Calculations with GAM in VASP 6.6.1 give the volume per atom, density and density of states near the Fermi level of 7 crystals that contain tantalum, collected in the table below. The column for mean atomic mass is the exception here: it is read off the formula, not computed.

| crystal | structure | volume per atom (Å³) | density (g/cm³) | mean atomic mass (u) | DOS within 0.2 eV of the Fermi level (states/eV per atom) |
|---|---|---|---|---|---|
| Ba2TaFeO6 | P4/mmm | 14.13 | 7.1 | 61 | 0.184 |
| KBaTa2O6 | Fm-3m | 13.62 | 7.7 | 63 | 0.185 |
| TaAl3Ni2 | P4/mmm | 13.47 | 7.8 | 63 | 0.388 |
| TaPt2 | I4/mmm | 16.41 | 19.3 | 190 | 0.451 |
| Ta2CuRu | Cmmm | 15.61 | 14.0 | 132 | 0.752 |
| Ta4W | I4/m | 17.80 | 16.9 | 182 | 1.004 |
| TaPt | CsCl type | 17.05 | 18.3 | 188 | 1.392 |

Where the volume per atom is larger, the density of states near the Fermi level is mostly higher too. The tendency has exceptions, among them Ba2TaFeO6 and TaAl3Ni2. Although the volume per atom of Ba2TaFeO6 is larger, at 14.13 Å³ against 13.47 Å³, its density of states near the Fermi level is lower: 0.184 states/eV per atom against 0.388 states/eV per atom. Looking at density of states near the Fermi level alone, TaPt leads with 1.392 states/eV per atom, and Ba2TaFeO6 trails with 0.184 states/eV per atom.